# Calculated transverse speed of sound, lattice parameter a, elastic constant C13 and Young's modulus of crystals of space group P-3m1 that contain sulfur

For a first look at crystals of space group P-3m1 that contain sulfur, the table shows the transverse speed of sound, lattice parameter a, elastic constant C13 and Young's modulus of 7 of them, as calculated with PBE in the unnamed code.

| crystal | transverse speed of sound (km/s) | a (Å) | C13 (GPa) | Young's modulus (GPa) |
|---|---|---|---|---|
| Ge3TeS2 | 2.9 | 3.9871 | 36.0 | 104.8 |
| SnPb2S3 | 2.2 | 4.2118 | 39.5 | 77.0 |
| Sn3Te2S | 2.1 | 4.4043 | 32.3 | 66.8 |
| Eu3Te2S | 2.0 | 4.4413 | 26.2 | 65.6 |
| Cd2PbSe2S | 1.9 | 4.1048 | 43.2 | 64.5 |
| Pb3Te2S | 1.8 | 4.5085 | 31.9 | 62.5 |
| ScGaAu2S4 | 1.9 | 3.7405 | 51.3 | 56.3 |

The elastic constant C13 and the lattice parameter a tend to move in opposite directions: where the elastic constant C13 is higher, the lattice parameter a is mostly smaller. The trend is not followed by SnPb2S3 and Ge3TeS2. The elastic constant C13 of SnPb2S3 is higher (39.5 GPa, against 36.0 GPa for Ge3TeS2), while the lattice parameter a of SnPb2S3, at 4.2118 Å, is larger than the 3.9871 Å of Ge3TeS2. The crystals that contain tellurium, 4 in all, have a mean lattice parameter a of 4.3353 Å, while the other crystals have a mean of 4.0190 Å. Of all the crystals in the table, Pb3Te2S has the largest lattice parameter a, 4.5085 Å, and ScGaAu2S4 has the smallest, 3.7405 Å.